## Crystals that contain cobalt: formation energy and net spin moment per atom

Calculations with PBEsol in GPAW 26.7.0 gave the formation energy and net spin moment per atom of the 14 crystals that contain cobalt listed here. The mean atomic mass required no calculation. It was determined from the formula of each crystal.

| crystal | formation energy (eV/atom) | mean atomic mass (u) | net moment per atom (μB) |
|---|---|---|---|
| CaLi9Co2 (P6/mmm) | 0.275 | 18 | 0.23 |
| K2CoAgF6 (Fm-3m) | -2.032 | 36 | 0.28 |
| Co5B2 (C2/c) | -0.225 | 45 | 0.73 |
| Fe2Co3Ni3 (Pmc2_1) | -0.040 | 58 | 1.46 |
| Co3Ni (P2/m) | -0.008 | 59 | 1.37 |
| CoCu (P2/m) | 0.158 | 61 | 0.79 |
| MnCoBi2O6 (P4mm) | -1.230 | 63 | 0.41 |
| CoNi4Cu2Pt (P3m1) | 0.074 | 77 | 0.52 |
| Ta2NbCo3SiGe2 (Amm2) | -0.516 | 89 | 0.13 |
| CoAg3 (Cmmm) | 0.298 | 96 | 0.42 |
| Co5Ni2Pt3 (P3m1) | 0.072 | 100 | 1.07 |
| Co2Pt3Ru2Si2Ge2 (P3m1) | -0.225 | 101 | 0.19 |
| FeCoPdIr (Pmmm) | 0.062 | 103 | 1.21 |
| Fe2Co3Pt3 (P-4m2) | -0.108 | 109 | 1.48 |

The calculated formation energy was highest for CoAg3 (0.298 eV/atom) and lowest for K2CoAgF6 (-2.032 eV/atom). In these results, net spin moment per atom and formation energy did not appear to be related in any clear way.